The Fermi velocity and electron–phonon coupling constant in the following table are calculated values. They were obtained with PBEsol in the unnamed plane-wave code for 13 crystals of three elements.

```json
[
  {"crystal": "Hf2PC", "structure": "P-3m1", "mean Fermi velocity (×10⁵ m/s)": 3.40, "electron–phonon coupling λ": 1.180},
  {"crystal": "Zr2TiAl", "structure": "P4/mmm", "mean Fermi velocity (×10⁵ m/s)": 3.36, "electron–phonon coupling λ": 1.093},
  {"crystal": "ZrHfN2", "structure": "R-3m", "mean Fermi velocity (×10⁵ m/s)": 8.85, "electron–phonon coupling λ": 0.681},
  {"crystal": "TiCoAg2", "structure": "P4mm", "mean Fermi velocity (×10⁵ m/s)": 3.38, "electron–phonon coupling λ": 0.660},
  {"crystal": "AgIrW2", "structure": "Pmm2", "mean Fermi velocity (×10⁵ m/s)": 3.94, "electron–phonon coupling λ": 0.630},
  {"crystal": "TaMoC2", "structure": "P-6m2", "mean Fermi velocity (×10⁵ m/s)": 3.73, "electron–phonon coupling λ": 0.602},
  {"crystal": "PtRhRu2", "structure": "P4mm", "mean Fermi velocity (×10⁵ m/s)": 4.91, "electron–phonon coupling λ": 0.589},
  {"crystal": "NbIrRu2", "structure": "P4/mmm", "mean Fermi velocity (×10⁵ m/s)": 4.84, "electron–phonon coupling λ": 0.554},
  {"crystal": "NbMoN2", "structure": "Pmm2", "mean Fermi velocity (×10⁵ m/s)": 4.68, "electron–phonon coupling λ": 0.479},
  {"crystal": "Al2RhIr", "structure": "P3m1", "mean Fermi velocity (×10⁵ m/s)": 4.49, "electron–phonon coupling λ": 0.435},
  {"crystal": "Ti2InN", "structure": "R3m", "mean Fermi velocity (×10⁵ m/s)": 2.59, "electron–phonon coupling λ": 0.390},
  {"crystal": "HfRu2Ge", "structure": "P4/mmm", "mean Fermi velocity (×10⁵ m/s)": 2.68, "electron–phonon coupling λ": 0.348},
  {"crystal": "NbWMo2", "structure": "F-43m", "mean Fermi velocity (×10⁵ m/s)": 7.29, "electron–phonon coupling λ": 0.319}
]
```

With 1.180, the electron–phonon coupling constant of Hf2PC is the largest in this table. The electron–phonon coupling constant of NbWMo2, 0.319, is the smallest. In this table, the electron–phonon coupling constant and the Fermi velocity show no clear relation.